## Calculated work function, mean nearest-neighbour distance, net spin moment per atom and surface energy of films with (001) faces

Calculations with PBEsol in the unnamed plane-wave code gave the work function, mean nearest-neighbour distance, net spin moment per atom and surface energy of 14 films with (001) faces. These values are collected in the table.

```
crystal          crystal structure    film  work function (eV)  mean nearest-neighbour distance (Å)  net moment per atom (μB)  surface energy (J/m²)
Ti2CrN3(001)                  Immm   8.8 Å                3.40                                2.013                       0.3                    2.8
NbMnSi2(001)                  P2_1   9.5 Å                3.46                                2.375                       0.3                    2.3
Na2LiNi3O6(001)                P-1  18.6 Å                3.50                                1.956                       0.2                    0.5
VCr2As2I2(001)                C2/m  18.4 Å                4.01                                2.548                       1.3                    0.1
MnSi(001)                    P2_13   8.9 Å                4.34                                2.309                       0.8                    2.5
AlCo(001)                     C2/m  11.6 Å                4.45                                2.445                       0.2                    2.2
Co(001)                        fcc  13.9 Å                4.78                                2.422                       1.6                    3.0
CoCu3(001)                    C2/c   5.3 Å                4.78                                2.415                       0.4                    2.1
AlCo2Cu(001)                  C2/c   4.1 Å                4.81                                2.396                       0.6                    1.8
Co3Ni2Pt(001)             I4_1/amd  10.5 Å                4.83                                2.458                       1.2                    2.9
Fe2Ni(001)                  I4/mmm  16.6 Å                4.84                                2.438                       1.9                    3.0
FeCo(001)                     Imma  15.9 Å                5.01                                2.397                       2.2                    2.6
Co3B(001)                     Pnma   4.3 Å                5.07                                1.939                       1.0                    3.0
FeCo2(001)                    Cmcm   6.1 Å                5.13                                2.420                       2.0                    2.4
```

Averaged over the 3 crystals that contain iron, the net spin moment per atom is 2.0 μB. Averaged over the others, it is 0.7 μB. In most pairs of crystals, the one with the larger net spin moment per atom also has the larger work function. VCr2As2I2(001) and AlCo2Cu(001) break the tendency. With 1.3 μB, the net spin moment per atom of VCr2As2I2(001) is larger than the 0.6 μB of AlCo2Cu(001). Its work function, 4.01 eV, is smaller than the 4.81 eV of AlCo2Cu(001).